## Table of net spin moments per atom for crystals of space group I4_1/amd

Calculations with r2SCAN in VASP gave the net spin moments per atom shown below for 14 crystals of space group I4_1/amd. The crystal structures were relaxed beforehand with a different method, PBEsol. Mean atomic mass is derived from the formula, not from the calculations.

| crystal | mean atomic mass (u) | net moment per atom (μB) |
|---|---|---|
| GdNbO4 | 52.4 | 1.17 |
| LiFeS2 | 31.7 | 0.81 |
| ZnCr2O4 | 33.3 | 0.00 |
| VO2 | 27.6 | 0.33 |
| LiFeSe2 | 55.2 | 0.77 |
| MnB | 32.9 | 1.05 |
| Cu2OF2 | 36.2 | 0.40 |
| V2ZnO4 | 33.0 | 0.00 |
| FeNi | 57.3 | 1.79 |
| FeB | 33.3 | 0.77 |
| DyNbO4 | 53.2 | 0.83 |
| CdFe2O4 | 41.2 | 0.00 |
| NaMo2O4 | 39.8 | 0.00 |
| LiFeO2 | 23.7 | 1.22 |

In this table, the mean atomic mass and the net spin moment per atom show no clear relation. With a mean atomic mass of 33.0 u for V2ZnO4 and 33.3 u for FeB, the two are almost equal in mean atomic mass. Their net spin moment per atom, at 0.00 μB and 0.77 μB, is not.